**Calculated mean nearest-neighbour distance, minimum direct gap and electron affinity for films with (001) faces that contain oxygen**

Below are the mean nearest-neighbour distance, minimum direct gap and electron affinity of 10 films with (001) faces that contain oxygen. All values were calculated with PBEsol using VASP.

```
crystal          crystal structure    film  mean nearest-neighbour distance (Å)  minimum direct gap (eV)  electron affinity (eV)
AlGaCu2O4(001)                Pnnm   7.3 Å                                 1.84                     1.03                    3.73
Al2Ga2SiO8(001)               C2/m  22.3 Å                                 1.80                     1.84                    4.86
NaLaO2(001)               I4_1/amd   5.7 Å                                 2.34                     2.11                    1.20
TiO2(001)                   rutile   5.9 Å                                 1.79                     2.72                    4.15
CaMgO4(001)                 P2_1/c  10.3 Å                                 1.73                     3.20                    1.51
Ti2GeO6(001)                    C2  11.9 Å                                 1.74                     3.44                    3.64
LuNbO4(001)                   P2/c   7.8 Å                                 1.93                     3.49                    3.80
SrZrO3(001)                   Pnma   8.6 Å                                 2.11                     3.55                    2.28
NaReO4(001)                 I4_1/a   5.8 Å                                 1.86                     3.65                    4.33
BeO(001)                  P4_2/mnm   4.0 Å                                 1.58                     4.78                    1.96
```

As far as this table goes, the minimum direct gap and the electron affinity look unrelated. Of the crystals in the table, Al2Ga2SiO8(001) has the largest electron affinity, at 4.86 eV, and NaLaO2(001) the smallest, at 1.20 eV.